For 9 crystals that contain lithium we calculated the density, band gap, maximum zone-centre phonon frequency without LO shift and minimum optical phonon frequency with PBE, using CP2K. The results are collected in the table below.

```
crystal              density (g/cm³)  band gap (eV)  max. phonon at Γ, no LO shift (cm⁻¹)  min. optical phonon at Γ (cm⁻¹)
LiGaTe2 (R3m)                    4.5          0.000                                359.28                               24
SrLi3InTe4 (P-43m)               4.0          0.759                                344.40                               45
LiGaS2 (R3m)                     3.2          1.250                                429.71                              110
Li2AuSn (F-43m)                  7.8          0.000                                333.46                              110
SrLi2Si2 (I4/mmm)                2.5          0.000                                425.30                              130
LiYSO (P3m1)                     3.3          2.191                                491.54                              120
LiAg2Sb (Heusler)                7.3          0.000                                221.46                               78
Li2S (antifluorite)              1.6          3.387                                378.99                              321
Li2InPb (P4/mmm)                 6.4          0.000                                287.49                              -31
```

- In most rows, a higher maximum zone-centre phonon frequency without LO shift is paired with a lower density. Treat this as a tendency, not a rule.
- When LiYSO and Li2S are compared, the tendency is reversed: LiYSO has the higher maximum zone-centre phonon frequency without LO shift, 491.54 cm⁻¹ against 378.99 cm⁻¹, yet its density is higher, 3.3 g/cm³ against 1.6 g/cm³.
- The highest density in the table belongs to Li2AuSn, and the lowest density belongs to Li2S.

Band gaps from PBE usually come out below the measured ones. With PBE, volumes are usually slightly above measured values, so densities are slightly below them. When reading the table, treat a negative phonon frequency as an imaginary frequency. This means the structure, as computed, is not stable in this form.